We ran revTPSS calculations in VASP for 12 crystals that contain magnesium and report their minimum direct gap and effective electron mass in the following table. Before these calculations, the structures had been relaxed with r2SCAN. The mean atomic mass is not a result of the calculations. It follows directly from the formula.

```
crystal,structure,minimum direct gap (eV),electron mass (mₑ),mean atomic mass (u)
Mg2SiH2O5,Imm2,4.96,0.462,15.9
Mg4As2Se,P-6m2,0.86,0.138,46.6
MgCu2SiSe4,Pmn2_1,1.09,0.147,61.9
Mg3Al2N4,C2/c,2.85,0.264,20.3
MgS,P6_3mc,3.69,0.264,28.2
Mg5Se2S3,I-4m2,3.16,0.239,37.6
SrMgSe2,P4/mmm,1.17,0.139,67.5
CaMgS2,P4/mmm,2.54,0.340,32.1
Mg2ZnCdO4,R-3m,1.82,0.242,36.3
Mg2Zn3O5,Imm2,1.55,0.233,32.5
MgCdC2S6,R-3,1.48,0.515,35.3
Mg4Hg2Te4SeS,C2,1.14,0.143,93.3
```

The effective electron mass ranges from 0.138 mₑ for Mg4As2Se to 0.515 mₑ for MgCdC2S6. As a rule, the effective electron mass tends to be smaller where the mean atomic mass is higher. Compare MgCdC2S6 and Mg3Al2N4: MgCdC2S6 has a higher mean atomic mass, 35.3 u against 20.3 u, and still its effective electron mass of 0.515 mₑ is larger than the 0.264 mₑ of Mg3Al2N4. The 5 crystals that contain selenium have a mean effective electron mass of 0.161 mₑ, the others one of 0.331 mₑ.